### Density, mean nearest-neighbour distance and band gap across crystals that contain sulfur

The values below are calculated with PBE in GPAW and cover the density, mean nearest-neighbour distance and band gap of 10 crystals that contain sulfur. Only the mean atomic mass derives from the formula itself, not from the calculations. The band gaps obtained with PBE usually fall short of measured values.

```
crystal,structure,density (g/cm³),mean atomic mass (u),mean nearest-neighbour distance (Å),band gap (eV)
Zn4Se3S,P-43m,4.9,66.3,2.417,1.3
Ge4SeS3,Pm,4.5,58.2,2.555,0.3
BaTaS3,P6_3/mmc,5.8,82.9,2.690,0.0
LaCeTa2S2,P4mm,8.1,117.5,2.763,0.0
SnTeS,F-43m,5.2,92.8,2.741,0.0
Sn4Te2SeS,P2/m,6.0,105.1,3.026,0.0
Sn2Pb2TeSe2S,P4/mmm,6.8,121.2,3.007,0.0
CdPbS2,P4/mmm,6.7,95.9,2.879,0.0
Zr2HfGeS8,P-4m2,4.6,57.5,2.499,0.0
ZnHg2Te2S,P3m1,6.7,125.6,2.675,0.0
```

The data show a broad trend in which the density is higher where the mean atomic mass is higher. ZnHg2Te2S departs from this trend: its mean atomic mass is higher than that of LaCeTa2S2 (125.6 u against 117.5 u), yet its density is lower (6.7 g/cm³ against 8.1 g/cm³). Density is the mean atomic mass over the volume per atom. For ZnHg2Te2S, the volume per atom of 31.0 Å³, against 24.1 Å³ for LaCeTa2S2, outweighs the heavier atoms, so ZnHg2Te2S is the less dense crystal. The density ranges from 4.5 g/cm³ for Ge4SeS3 to 8.1 g/cm³ for LaCeTa2S2.